Table of net spin moment per atom and surface energy for films with (100) faces that contain oxygen

For 6 films with (100) faces that contain oxygen, this entry gives net spin moment per atom and surface energy as obtained from PBEsol calculations in Quantum ESPRESSO.

| crystal | crystal structure | film | net moment per atom (μB) | surface energy (J/m²) |
|---|---|---|---|---|
| TaCrO4(100) | Cmmm | 12.9 Å | 0.5 | 1.58 |
| YCrO3(100) | Pnma | 5.5 Å | 0.6 | 1.56 |
| NbCrO4(100) | I-4m2 | 5.8 Å | 0.5 | 1.11 |
| HfVO4(100) | P-42_1m | 7.0 Å | 0.2 | 1.00 |
| NbVO4(100) | Imm2 | 7.9 Å | 0.3 | 0.57 |
| TiVO4(100) | Pmn2_1 | 5.6 Å | 0.2 | 0.27 |

- In this set the surface energy is highest for TaCrO4(100) (1.58 J/m²) and lowest for TiVO4(100) (0.27 J/m²).
- In most cases, a crystal whose surface energy is higher also has a larger net spin moment per atom.
- TaCrO4(100) runs against this tendency: its surface energy of 1.58 J/m² is higher than that of YCrO3(100) (1.56 J/m²), yet its net spin moment per atom, 0.5 μB, is smaller than the 0.6 μB of YCrO3(100).